**Results for crystals of space group P3m1 that contain tin: minimum optical phonon frequency, elastic constant C11 and mean nearest-neighbour distance**

The table below lists the minimum optical phonon frequency, elastic constant C11 and mean nearest-neighbour distance of 11 crystals of space group P3m1 that contain tin, calculated with MACE-MPA-0 in MACE.

```
crystal     min. optical phonon at Γ (cm⁻¹)  C11 (GPa)  mean nearest-neighbour distance (Å)
Si4SnC5                                91.8      379.4                                1.916
ZrSi5SnC5                              36.7      265.8                                1.982
V7GeSnC7                               21.4      216.3                                2.003
ZnCd2SnO4                              10.3       84.0                                2.153
GeSnPb7C7                              13.3      123.7                                2.317
Ni2CuSn                                41.6      234.6                                2.553
SiGe2Sn3                               41.1       92.4                                2.618
TiSnSe                                 43.4       76.0                                2.666
Ge2SnTeSe2                             44.8       68.6                                2.793
AgAuPd2Sn2                             49.8      126.2                                2.827
MgSnPbSe3                              46.7       73.2                                2.926
```

On the whole, the elastic constant C11 tended to be lower where the mean nearest-neighbour distance was larger. AgAuPd2Sn2 and ZnCd2SnO4 went against the tendency. The mean nearest-neighbour distance was larger for AgAuPd2Sn2 (2.827 Å) than for ZnCd2SnO4 (2.153 Å), while the elastic constant C11 of AgAuPd2Sn2 (126.2 GPa) was higher than that of ZnCd2SnO4 (84.0 GPa).